**Crystals that contain zinc: band gap and formation energy**

Below are band gap and formation energy for 13 crystals that contain zinc. Every value comes from PBEsol calculations done in VASP.

| crystal | structure | band gap (eV) | formation energy (eV/atom) |
|---|---|---|---|
| MgZnPbSe3 | P3m1 | 1.07 | −0.67 |
| Mg2ZnPbTe4 | Cm | 1.06 | −0.51 |
| Zn3Hg3Se5S | P3m1 | 0.00 | −0.40 |
| ZnAlAu | half-Heusler | 0.00 | −0.29 |
| Zn7CdO8 | Amm2 | 0.37 | −1.41 |
| HfZn4SnO8 | P2/m | 1.65 | −1.96 |
| Mg2Zn3CdSe6 | P3m1 | 1.04 | −0.81 |
| Zn3Cd2S5 | R3m | 1.35 | −0.71 |
| MgZnCd2 | Heusler | 0.00 | 0.02 |
| Zn3CdHg2Te6 | Cm | 0.26 | −0.29 |
| MgZn3O4 | I-42m | 1.26 | −1.79 |
| ZnPbAsP | P3m1 | 0.00 | 0.06 |
| Mg2Zn5O7 | R3m | 0.93 | −1.82 |

There is a general tendency for a larger band gap to come with a lower formation energy. Not every pair follows the tendency. The band gap of Zn3Cd2S5 is larger than that of Mg2Zn5O7 (1.35 eV versus 0.93 eV), while its formation energy of −0.71 eV/atom is higher than the −1.82 eV/atom of Mg2Zn5O7.

Expect the PBEsol band gaps to be on the small side compared with measurement.